## Computed effective hole mass and band gap for crystals that contain tin

Here are the calculated effective hole mass and band gap of 9 crystals that contain tin. Method: PBE, run in VASP. Not all of these crystals may be possible to make. Some are known only from calculations.

| crystal | hole mass (mₑ) | band gap (eV) |
|---|---|---|
| Ge2Sn2Te3S (Cm) | 0.13 | 0.45 |
| Sc2Sn2Te5 (Cm) | 0.21 | 0.52 |
| Mg2Sn3O8 (P6_3mc) | 3.15 | 1.96 |
| CaSnS2 (R-3m) | 0.32 | 1.27 |
| SnSiO4 (P-3m1) | 2.42 | 1.65 |
| CsSnPbCl5 (Fmmm) | 2.05 | 3.15 |
| HfGeSn2P4 (Cm) | 0.82 | 0.45 |
| Hf4SiGeSn2O16 (Pmmm) | 1.73 | 1.89 |
| ZnSnTe2 (P6_3mc) | 0.37 | 0.41 |

In most cases, the crystal with the larger band gap also has the larger effective hole mass. Sc2Sn2Te5 and ZnSnTe2 break the trend. With 0.52 eV, the band gap of Sc2Sn2Te5 is larger than the 0.41 eV of ZnSnTe2. The effective hole mass of Sc2Sn2Te5 is smaller, though: 0.21 mₑ against 0.37 mₑ.